# Crystals of space group R-3c: bulk modulus and band gap

I calculated the bulk modulus and band gap of 8 crystals of space group R-3c with PBEsol, running the unnamed code, and set out the values in the table below.

| crystal | bulk modulus (GPa) | band gap (eV) |
|---|---|---|
| CuAg2Sn3 | 81 | 0.00 |
| Cu2AgSn3 | 86 | 0.00 |
| Au2PdSn3 | 100 | 0.00 |
| NiAu2Sn3 | 102 | 0.00 |
| ScInO3 | 156 | 1.94 |
| In2O3 | 166 | 1.11 |
| Ga2O3 | 220 | 2.70 |
| Al2O3 | 242 | 6.03 |

In the series Al2O3 6.03 eV, Ga2O3 2.70 eV, In2O3 1.11 eV, where only one element changes, passing down a group of the periodic table, the band gap falls at each step. A higher bulk modulus goes, in most cases, with a larger band gap. A counterexample: In2O3 (bulk modulus 166 GPa, band gap 1.11 eV) and ScInO3 (bulk modulus 156 GPa, band gap 1.94 eV). The bulk modulus of In2O3 is higher, yet its band gap is smaller. I have separated the 4 crystals that contain oxygen from the rest. Their mean band gap is 2.95 eV, against 0.00 eV for the others.